### Calculated minimum optical phonon frequency, elastic constant C13, elastic constant C11 and maximum zone-centre phonon frequency without LO shift of crystals of space group P-3m1

Below are the minimum optical phonon frequency, elastic constant C13, elastic constant C11 and maximum zone-centre phonon frequency without LO shift of 7 crystals of space group P-3m1, as calculated using SevenNet-l3i5+D3(BJ) in SevenNet.

```
crystal    min. optical phonon at Γ (cm⁻¹)  C13 (GPa)  C11 (GPa)  max. phonon at Γ, no LO shift (cm⁻¹)
HfSn4Se10                             13.0       16.1       87.8                                225.83
Al2Cd2Se5                             34.7       22.5       75.7                                451.66
YScF6                                 51.8       25.7      158.7                                592.00
AlGa2InO6                             95.0      120.9      280.8                                653.28
ScAl2GaO6                            113.2      130.7      332.1                                744.67
ScAl2InO6                            110.0      134.9      299.9                                756.61
LaScAl2O6                            106.2      149.3      202.8                                795.80
```

The order by maximum zone-centre phonon frequency without LO shift matches the order by elastic constant C13 throughout the table. The 4 crystals that contain oxygen have a mean elastic constant C13 of 133.9 GPa, against 21.4 GPa for the remainder.